# Table of density and mean nearest-neighbour distance for crystals of space group I-4

The following table holds results for 8 crystals of space group I-4, namely their density and mean nearest-neighbour distance. These were computed with MACE-MPA-0 in MACE.

\begin{tabular}{lrr}
\hline
crystal & density (g/cm³) & mean nearest-neighbour distance (Å) \\
\hline
LuTaSi2O8 & 7.478 & 1.747 \\
ZnCu2GeSe4 & 5.331 & 2.434 \\
GeSnS4 & 3.241 & 2.276 \\
Li2AlInTe4 & 4.327 & 2.695 \\
Zr2HfSnSe8 & 6.260 & 2.653 \\
GaInAg2S4 & 4.615 & 2.406 \\
LaTiSnO6 & 5.312 & 2.028 \\
Ga2CdS4 & 3.819 & 2.346 \\
\hline
\end{tabular}

Knowing the mean nearest-neighbour distance of a crystal in this set says little about its density. Of the crystals in the table, LuTaSi2O8 has the highest density, at 7.478 g/cm³, and GeSnS4 has the lowest, at 3.241 g/cm³.